## The formation energies of crystals that contain silicon

For 11 crystals that contain silicon we tabulate the formation energies. These are computed results, obtained with PBE using VASP. The column of mean atomic masses needs no calculation, since it comes straight from the formula.

| crystal | structure | mean atomic mass (u) | formation energy (eV/atom) |
|---|---|---|---|
| SiGe3O8 | Pmm2 | 31 | -1.84 |
| Co4CuSi7 | P-43m | 41 | -0.35 |
| Mn3Fe2SiC | Cmcm | 45 | -0.17 |
| Zr2Fe2NiSi4 | Cmce | 52 | -0.72 |
| Ti3Ni3SiGe2 | P-62m | 55 | -0.71 |
| Si3Ge2Sn | Cm | 58 | 0.10 |
| Si3Ge4Sn | P3m1 | 62 | 0.07 |
| TaSi2SnC2 | P3m1 | 63 | 0.21 |
| CeFeNiSi | Cmcm | 71 | -0.56 |
| Lu2NiSi3 | Pnnm | 82 | -0.73 |
| La2CuSi | P4/mmm | 92 | -0.34 |

For the formation energy, the extremes are TaSi2SnC2 (0.21 eV/atom) and SiGe3O8 (-1.84 eV/atom), the former being the highest and the latter the lowest. The formation energy and the mean atomic mass show no obvious connection across these crystals. Of the crystals in the table, 3 contain tin. Their formation energy averages 0.13 eV/atom, against -0.68 eV/atom for the others.